## Overview of lattice parameter c and volume per atom in crystals of space group I4_1/a that contain oxygen

For 6 crystals of space group I4_1/a that contain oxygen, we calculated the lattice parameter c and volume per atom with LDA in the unnamed code, and the results are collected below.

```
crystal,c (Å),volume per atom (Å³)
YVO4,11.00,11.27
ScVO4,10.40,9.95
ZrHfO4,10.21,10.71
CaMoO4,11.06,12.15
CaWO4,11.01,12.18
NaIO4,11.36,12.81
```

The lattice parameter c ranges from 10.21 Å for ZrHfO4 up to 11.36 Å for NaIO4. Crystals with a larger volume per atom mostly show a larger lattice parameter c as well, with some exceptions. One exception is ZrHfO4 against ScVO4: ZrHfO4 has the larger volume per atom (10.71 Å³ against 9.95 Å³), yet its lattice parameter c is smaller, at 10.21 Å compared with 10.40 Å.